The 15 point defects in crystals that contain calcium in the following table were each treated with PBE in the unnamed code, and the table shows the calculated defect formation energy, maximum shift of a host atom and density of states near the Fermi level.

```
crystal,crystal structure,defect,defect formation energy (eV),max. shift of a host atom (Å),DOS within 0.4 eV of the Fermi level (states/eV per atom)
CaLaSn,P6_3/mmc,"Sn-on-Ca antisite, cell of 36 atoms",0.2,0.33,0.73
Ca3Al2Ge2,Immm,"Ca vacancy (7-fold site), cell of 34 atoms",2.2,0.43,0.30
BaCaAl4,Pmmm,"Al-on-Ca antisite, cell of 24 atoms",1.8,0.87,0.51
CaLaCu4Ge4,C2/m,"La interstitial, cell of 31 atoms",1.7,4.25,0.29
BaCaGa4P4,P-3m1,"F interstitial, cell of 31 atoms",-3.3,0.23,0.11
Ca3ZnCu2O6,P2/m,"Zn-on-Cu antisite, cell of 24 atoms",-0.8,0.04,0.13
CaCu5,P6/mmm,"Cu vacancy (8-fold site), cell of 35 atoms",1.0,0.05,0.39
CaMgHf2P4,P4/mmm,"Mg-on-Hf antisite, cell of 64 atoms",2.2,0.12,0.29
CaZn4CdGe2,R-3m,"Zn-on-Ge antisite, cell of 32 atoms",0.2,0.41,0.34
Ca3Cu2Cl2O4,I4/mmm,"O vacancy, cell of 43 atoms",2.4,0.17,0.14
CaRh2,cubic Laves,"Rh-on-Ca antisite, cell of 24 atoms",3.2,0.12,1.14
SrCaCu10,P6/mmm,"Cu vacancy (site 1 of 3), cell of 35 atoms",0.8,0.14,0.39
Ca3VAs2C,P-6m2,"As vacancy, cell of 27 atoms",0.6,0.17,0.60
CaAg4Bi2,R-3m,"Bi interstitial, cell of 29 atoms",1.5,2.00,0.25
CaTl,CsCl type,"H interstitial, cell of 33 atoms",0.3,0.29,0.49
```

The highest density of states near the Fermi level here is that of the Rh-on-Ca antisite in CaRh2, 1.14 states/eV per atom, and the lowest is found for the F interstitial in BaCaGa4P4, 0.11 states/eV per atom. The density of states near the Fermi level and the defect formation energy do not appear to be related in any clear way for these crystals. Each defect is neutral, and its energy is calculated with the pure elements as the source or sink of atoms.